**Lattice parameter a and Debye temperature of crystals of space group P2_1**

The table lists lattice parameter a and Debye temperature for 12 crystals of space group P2_1, all calculated at the r2SCAN level with the unnamed plane-wave code.

| crystal | a (Å) | elastic Debye temperature (K) |
|---|---|---|
| GeSn | 6.344 | 268.2 |
| SiSn | 6.304 | 326.2 |
| Re2SiGe | 4.833 | 349.4 |
| Zr2TeSO2 | 5.900 | 357.9 |
| HfSiN2O | 5.850 | 384.2 |
| ZrSiN2O | 5.903 | 454.3 |
| Ru2SiGe | 4.773 | 457.7 |
| Mn2SiGe | 4.658 | 514.4 |
| YNbO4 | 5.199 | 536.7 |
| Co2SiGe | 4.477 | 537.4 |
| NiRuSi2 | 4.559 | 548.8 |
| SiGeN2O | 5.355 | 654.4 |

A larger lattice parameter a tends to come with a lower Debye temperature in this set. Not every pair fits. SiGeN2O has 5.355 Å for the lattice parameter a and Mn2SiGe has 4.658 Å, but the Debye temperature of SiGeN2O (654.4 K) is higher than that of Mn2SiGe (514.4 K). Between GeSn (268.2 K) and SiGeN2O (654.4 K) lies the whole spread of Debye temperature in this table.